Maximum gap near the Fermi level and maximum atomic spin moment across point defects in crystals that contain silicon

Here we have 9 point defects in crystals that contain silicon, and for each one the table lists the maximum gap near the Fermi level and maximum atomic spin moment, which we calculated with LDA in CP2K. The structures weren't relaxed again. They had been relaxed with PBE before.

| crystal | crystal structure | defect | max. gap near the Fermi level (eV) | max. spin moment of an atom (μB) |
|---|---|---|---|---|
| Mg2SiGeO6 | R3 | In-doped, cell of 40 atoms | 3.434 | 0.100 |
| Ge2SiN4 | Cc | Si vacancy, cell of 27 atoms | 1.472 | 0.747 |
| SiO2 | P4_12_12 | Ga-doped, cell of 24 atoms | 5.503 | 0.156 |
| ZnSiN2 | R3m | N vacancy (next to 1 Si), cell of 27 atoms | 1.119 | 0.261 |
| Si3Ge3N8 | Cc | N vacancy (site 2 of 8), cell of 27 atoms | 1.240 | 0.435 |
| Si3N4 | P6_3/m | C-doped, cell of 28 atoms | 2.519 | 0.703 |
| SiC | P6_3mc | Si vacancy (site 1 of 2), cell of 31 atoms | 0.820 | 0.000 |
| SiGe5N8 | I-4 | Ge vacancy (site 1 of 2), cell of 27 atoms | 1.321 | 0.743 |
| Si5GeN8 | Pm | C-doped, cell of 28 atoms | 2.832 | 0.734 |

For maximum atomic spin moment and maximum gap near the Fermi level, there's no clear pattern across the table. Take the 6 crystals that contain nitrogen. Their mean maximum gap near the Fermi level is 1.750 eV. For the remaining crystals it's 3.252 eV. Among these crystals, Ga-doped SiO2 has the largest maximum gap near the Fermi level, 5.503 eV, while the Si vacancy in SiC has the smallest, 0.820 eV.